Here we look at 14 films with (11-20) faces. Their electron affinity and minimum direct gap were calculated with PBE, using SIESTA, and are given in the table. The structures we used were relaxed beforehand with a different method, r2SCAN.

| crystal | crystal structure | film | electron affinity (eV) | minimum direct gap (eV) |
|---|---|---|---|---|
| Na2PtC2(11-20) | P-3m1 | 9.1 Å | 2.962 | 0.208 |
| K2PtC2(11-20) | P-3m1 | 7.8 Å | 1.805 | 0.449 |
| GaInBiAs(11-20) | R3m | 8.8 Å | 3.656 | 0.653 |
| SnPbSe2(11-20) | R-3m | 13.0 Å | 3.621 | 0.773 |
| BaCd2P2(11-20) | P-3m1 | 8.9 Å | 2.607 | 0.905 |
| Rb2PdC2(11-20) | P-3m1 | 8.0 Å | 1.299 | 1.248 |
| InP(11-20) | wurtzite | 6.3 Å | 4.067 | 1.644 |
| NaLuS2(11-20) | R-3m | 5.8 Å | 2.546 | 1.721 |
| Ba2PCl(11-20) | R-3m | 4.6 Å | 0.505 | 1.975 |
| Zn5Te4Se(11-20) | R3m | 8.5 Å | 3.287 | 2.029 |
| KYS2(11-20) | R-3m | 8.1 Å | 1.865 | 2.468 |
| Zn2SeS(11-20) | P3m1 | 5.8 Å | 2.983 | 2.945 |
| CsGeCl3(11-20) | R3m | 3.9 Å | 1.988 | 3.486 |
| ScAlO3(11-20) | R3c | 7.6 Å | 2.728 | 3.712 |

Knowing the electron affinity of a crystal in this table does not tell us much about its minimum direct gap. Looking at the electron affinity, the two ends are InP(11-20) (4.067 eV) and Ba2PCl(11-20) (0.505 eV). On average, the electron affinity is 3.297 eV for the 3 crystals that contain selenium and 2.366 eV for the rest.